### Calculation results for films that contain yttrium, minimum direct gap and surface energy

Calculations with PBEsol in Quantum ESPRESSO gave the minimum direct gap and surface energy of 7 films that contain yttrium. These values are collected in the table.

\begin{tabular}{lrrrr}
\hline
crystal & crystal structure & film & minimum direct gap (eV) & surface energy (J/m²) \\
\hline
Y3AlN4(11-20) & R-3m & 5.0 Å & 0.2 & 2.4 \\
Y2ScAlN4(010) & C2/m & 4.9 Å & 0.6 & 2.4 \\
YZnPO(11-20) & R-3m & 5.8 Å & 1.2 & 1.1 \\
Y2ScAlO6(11-20) & P-6m2 & 3.5 Å & 3.7 & 1.0 \\
LaYO3(010) & C2/m & 5.7 Å & 2.5 & 1.3 \\
Y2ScInN4(11-20) & R3m & 8.4 Å & 0.8 & 2.2 \\
Y2O3(11-20) & P-3m1 & 7.3 Å & 2.9 & 1.5 \\
\hline
\end{tabular}

Y2ScAlO6(11-20) has the largest minimum direct gap in the table, at 3.7 eV. Y3AlN4(11-20) has the smallest, at 0.2 eV. Crystals with a larger minimum direct gap mostly have a lower surface energy. Y2O3(11-20) and YZnPO(11-20) break the tendency. With 2.9 eV, the minimum direct gap of Y2O3(11-20) is larger than the 1.2 eV of YZnPO(11-20). Its surface energy, 1.5 J/m², is higher than the 1.1 J/m² of YZnPO(11-20). The mean minimum direct gap is 2.6 eV for the 4 crystals that contain oxygen. It is 0.5 eV for the remaining ones.